### Table of formation energy and density of states near the Fermi level for crystals that contain silicon

The values of formation energy and density of states near the Fermi level shown here for 11 crystals that contain silicon come from rev-vdW-DF2 calculations carried out in CP2K. The mean atomic mass is not a calculated result. It follows directly from the chemical formula.

| crystal | structure | formation energy (eV/atom) | DOS within 0.2 eV of the Fermi level (states/eV per atom) | mean atomic mass (u) |
|---|---|---|---|---|
| Si2GeC | P-4m2 | 0.3108 | 0.16 | 35 |
| Zr2Si3GeC4 | R3m | -0.0515 | 0.19 | 39 |
| TiMoSi4 | F222 | -0.4374 | 0.35 | 43 |
| HfNbVSi6 | P2 | -0.4443 | 0.27 | 55 |
| HfSiC2 | P-6m2 | 0.3416 | 0.18 | 58 |
| ScAgSi | P-62m | -0.5366 | 0.20 | 60 |
| RuMoSi | half-Heusler | -0.1790 | 0.18 | 75 |
| TiNbW2Si4 | Pmm2 | -0.1655 | 0.50 | 78 |
| PdPtSi2 | Pmn2_1 | -0.5619 | 0.24 | 89 |
| Ag2SiSn | Pmn2_1 | 0.2521 | 0.39 | 91 |
| LuAgSi | P-62m | -0.5353 | 0.15 | 104 |

- TiNbW2Si4 has the highest density of states near the Fermi level in the table, at 0.50 states/eV per atom, while LuAgSi has the lowest density of states near the Fermi level, at 0.15 states/eV per atom.
- Across these crystals, the density of states near the Fermi level and the mean atomic mass do not appear to be related in any obvious way.
- Taking only the 3 crystals that contain carbon, the mean density of states near the Fermi level is 0.18 states/eV per atom. For the others it is 0.28 states/eV per atom.

It should be kept in mind that this sort of calculation does not establish whether the crystals can be made, and some are purely hypothetical.